## The Poisson's ratio, mean nearest-neighbour distance and longitudinal speed of sound of crystals of space group Amm2

Using MACE-MPA-0 in MACE, the Poisson's ratio, mean nearest-neighbour distance and longitudinal speed of sound were calculated for 8 crystals of space group Amm2, and these values make up the table below.

<table>
<tr><th>crystal</th><th>Poisson's ratio</th><th>mean nearest-neighbour distance (Å)</th><th>longitudinal speed of sound (km/s)</th></tr>
<tr><td>V3CN2</td><td>0.361</td><td>1.930</td><td>7.993</td></tr>
<tr><td>Ta5Nb3N8</td><td>0.286</td><td>2.208</td><td>6.844</td></tr>
<tr><td>Mn2Cu4PtSnS8</td><td>0.386</td><td>2.305</td><td>4.308</td></tr>
<tr><td>Ni3Pd2PtSi3</td><td>0.349</td><td>2.362</td><td>5.212</td></tr>
<tr><td>ScMnCo</td><td>0.330</td><td>2.516</td><td>5.672</td></tr>
<tr><td>CuAg6Pt7</td><td>0.348</td><td>2.779</td><td>3.668</td></tr>
<tr><td>Mn3Au3Sn2</td><td>0.411</td><td>2.799</td><td>2.839</td></tr>
<tr><td>Sc5HfFeSb2</td><td>0.272</td><td>2.799</td><td>4.703</td></tr>
</table>

Crystals with a larger mean nearest-neighbour distance tend to have a lower longitudinal speed of sound, although this is a general tendency and not a strict rule. When ScMnCo and Mn2Cu4PtSnS8 are compared, the tendency is reversed: ScMnCo has the larger mean nearest-neighbour distance, 2.516 Å against 2.305 Å, yet its longitudinal speed of sound is higher, 5.672 km/s against 4.308 km/s.